### How point defects in crystals that contain oxygen compare in gap between filled and empty levels and maximum atomic spin moment

What follows are the calculated gap between filled and empty levels and maximum atomic spin moment of 7 point defects in crystals that contain oxygen. The method was HSE06, and the program was the unnamed code.

| crystal | crystal structure | defect | gap between filled and empty levels (eV) | max. spin moment of an atom (μB) |
|---|---|---|---|---|
| ZrSiO4 | I4_1/amd | Ga-doped, cell of 36 atoms | 0.0 | 0.1 |
| KNbO3 | Amm2 | N-doped, cell of 40 atoms | 1.9 | 0.7 |
| Al2O3 | C2/m | P-doped, cell of 60 atoms | 1.6 | 0.4 |
| LiO | P6_3/mmc | middle pair of Co dopants, cell of 72 atoms | 2.8 | 2.7 |
| Nb2O5 | C2/c | H-doped, cell of 28 atoms | 1.2 | 0.4 |
| HfO2 | P4_2/nmc | 6.25% W | 3.1 | 1.1 |
| Ta2O5 | Pmmn | 12.5% Rh | 1.9 | 0.8 |

In most cases, the crystals with the larger gap between filled and empty levels also show the larger maximum atomic spin moment. HfO2 with 6.25% W and LiO (middle pair of Co dopants) break the pattern. The gap between filled and empty levels of HfO2 with 6.25% W, 3.1 eV, is larger than the 2.8 eV of LiO (middle pair of Co dopants). Even so, its maximum atomic spin moment is smaller: 1.1 μB against 2.7 μB.